## Results for crystals that contain aluminium: net spin moments per atom

I computed the net spin moments per atom of 13 crystals that contain aluminium at the r2SCAN level with VASP 6.6.1, and the table below summarizes the values. I derived the mean atomic mass from the chemical formula, not from the calculations.

| crystal | structure | net moment per atom (μB) | mean atomic mass (u) |
|---|---|---|---|
| Al2CuO4 | spinel | 0.143 | 25.9 |
| LaAl2FeO6 | P4/mmm | 0.500 | 34.5 |
| AlInCu2O5 | P6_3/mmc | 0.222 | 38.8 |
| V3Al | Pm-3n | 0.450 | 45.0 |
| Al2Ni9Ge | P-3m1 | 0.180 | 54.6 |
| V6AlSn | Pm-3 | 0.326 | 56.4 |
| AlFe2Mo | I4/mmm | 0.000 | 58.7 |
| NbAlCo2 | Heusler | 0.500 | 59.4 |
| TmAl3 | Cu3Au type | 0.377 | 62.5 |
| AlGaCo2Cu2Ru2 | P4mm | 0.547 | 68.0 |
| Al7CoCu4Ir4 | Cmm2 | 0.195 | 79.4 |
| Al6CoPtIr4 | P4/mmm | 0.043 | 98.7 |
| ErAlAu | half-Heusler | 1.121 | 130.4 |

Of the crystals in the table, ErAlAu has the largest net spin moment per atom (1.121 μB) and AlFe2Mo the smallest (0.000 μB). The mean atomic mass and the net spin moment per atom do not appear to be related in any clear way here. The mean atomic mass of AlFe2Mo (58.7 u) is close to that of NbAlCo2 (59.4 u), whereas the net spin moment per atom is 0.000 μB for AlFe2Mo and 0.500 μB for NbAlCo2.